### Computed density of states near the Fermi level and change in volume per atom for point defects in crystals that contain nitrogen

Here you'll find 18 point defects in crystals that contain nitrogen. For each, the density of states near the Fermi level and change in volume per atom were calculated with PBEsol in VASP 6.6.1.

| crystal | crystal structure | defect | DOS within 0.4 eV of the Fermi level (states/eV per atom) | change in volume (%) |
|---|---|---|---|---|
| Hf5CN4 | Immm | 25% Cl | 0.41 | 29.034 |
| Ta3Nb3CN5 | P4mm | 20% Se | 0.42 | 13.356 |
| Hf4N3 | I4/mmm | 16.7% P | 0.46 | 7.936 |
| VN | NiAs type | 12.5% S | 0.50 | 6.577 |
| TiN | rock salt | As-doped, cell of 32 atoms | 0.42 | 4.989 |
| TaNb3N4 | Cm | P-doped, cell of 24 atoms | 0.17 | 3.988 |
| HfTi5N6 | P2/m | 20% W | 0.39 | 1.171 |
| TaNbCN | P3m1 | 11.1% Zr | 0.38 | 0.749 |
| Hf2Ti2CN3 | P4/mmm | B-doped, cell of 32 atoms | 0.34 | 0.577 |
| Ta2NbN3 | P-6 | Zr-doped, cell of 36 atoms | 0.10 | 0.471 |
| Hf4CN3 | Cmmm | 6.25% Zr | 0.26 | 0.296 |
| HfTiN2 | Pmmm | C-doped, +0.5% biaxial strain in the (100) plane, cell of 32 atoms | 0.38 | 0.216 |
| ZrNbCN | P3m1 | 25% O | 0.31 | 0.188 |
| VWN2 | P-6m2 | 11.1% Co | 0.44 | 0.029 |
| Ga3PN2 | P3m1 | Si-doped, cell of 36 atoms | 0.11 | −0.007 |
| La3InN | P4/mmm | 16.7% Bi, −1.2% biaxial strain in the (001) plane | 0.54 | −0.039 |
| TaWMoN3 | P3m1 | V-doped, cell of 24 atoms | 0.45 | −1.296 |
| Zr2HfN3 | P-3m1 | 25% Nb | 0.33 | −1.944 |

Among these, Hf5CN4 with 25% Cl has the largest change in volume per atom (29.034 %) and Zr2HfN3 with 25% Nb has the smallest change in volume per atom (−1.944 %). Sorting by change in volume per atom doesn't bring the density of states near the Fermi level into any clear order here.